# Computed ionisation energy, minimum direct gap and electron affinity of films with (001) faces that contain silicon

Scope: 10 films with (001) faces that contain silicon. Quantities: ionisation energy, minimum direct gap and electron affinity. All were calculated with HSE06@PBE in GPAW 26.7.0. All geometries come from a prior relaxation with PBE.

| crystal | crystal structure | film | ionisation energy (eV) | minimum direct gap (eV) | electron affinity (eV) |
|---|---|---|---|---|---|
| SnSiO4(001) | P2_1 | 9.4 Å | 9.55 | 4.30 | 5.27 |
| PtSiS(001) | P2_13 | 11.7 Å | 6.02 | 1.27 | 4.88 |
| SiO2(001) | P4_32_12 | 7.1 Å | 9.50 | 5.44 | 4.07 |
| Mg3Si3S2O7(001) | – | 7 Å, S at the surface | 6.76 | 2.90 | 3.88 |
| SiGeO4(001) | P2_1/c | 7.1 Å | 8.54 | 4.87 | 3.67 |
| Si2SeO3(001) | – | 7 Å, Se at the surface | 7.18 | 3.58 | 3.64 |
| Si(001) | diamond | 15.0 Å, H-capped | 5.26 | 1.63 | 3.63 |
| Si4Ge(001) | C2/m | 8.3 Å, H-capped | 5.44 | 2.28 | 3.26 |
| MgSiO3(001) | – | 7 Å, O at the surface | 8.03 | 5.04 | 2.99 |
| ZrSiO4(001) | I4_1/a | 8.0 Å | 8.68 | 6.17 | 2.59 |

Sorting by minimum direct gap roughly sorts by ionisation energy too. A larger minimum direct gap mostly means a higher ionisation energy. The trend fails for MgSiO3(001) and SnSiO4(001). Of the two, MgSiO3(001) has the larger minimum direct gap, at 5.04 eV against 4.30 eV. Yet its ionisation energy of 8.03 eV is lower than the 9.55 eV of SnSiO4(001). ZrSiO4(001) has the largest minimum direct gap in the table, at 6.17 eV. PtSiS(001) has the smallest, at 1.27 eV. For crystals that contain oxygen (7 of them), the average minimum direct gap is 4.61 eV. For the others it is 1.73 eV.